Computed net spin moment per atom and density of states near the Fermi level across single layers

For 8 single layers, the table gives the net spin moment per atom and density of states near the Fermi level. These are calculated values, obtained with r2SCAN in the unnamed code.

```
crystal,net moment per atom (μB),DOS within 0.2 eV of the Fermi level (states/eV per atom)
ReW2MoSeS7,0.1,0.24
VWTe4,0.2,0.28
HfVS4,0.2,0.28
ZrVS4,0.2,0.31
FeSbSe4,0.4,0.41
CoPd5I2,0.5,0.82
CoPd5Br2,0.6,0.81
CoPd5Cl2,0.6,0.73
```

Crystals with a larger net spin moment per atom tend to have a higher density of states near the Fermi level as well, though the trend has exceptions. The trend does not hold for CoPd5Cl2 compared with CoPd5I2. Although CoPd5Cl2 has the larger net spin moment per atom, 0.6 μB against 0.5 μB, its density of states near the Fermi level of 0.73 states/eV per atom is lower than the 0.82 states/eV per atom of CoPd5I2.